Data on crystals of space group I4_1/amd that contain germanium: volume per atom and band gap

This table gives volume per atom and band gap for 7 crystals of space group I4_1/amd that contain germanium. They were computed in the unnamed code at the PBEsol level.

```
crystal  volume per atom (Å³)  band gap (eV)
LaGe2                   23.27           0.00
Hg2Ge                   22.55           0.00
ThGe2                   22.23           0.00
Au2Ge                   19.08           0.00
ThGeO4                  14.25           3.90
ZrGeO4                  11.74           4.27
HfGeO4                  11.60           4.18
```

Where the band gap is larger, the volume per atom is mostly smaller. ZrGeO4 departs from this pattern relative to HfGeO4. Its band gap is larger, 4.27 eV against 4.18 eV, while its volume per atom is larger, 11.74 Å³ against 11.60 Å³. Calculated with PBEsol, band gaps are usually smaller than the measured ones.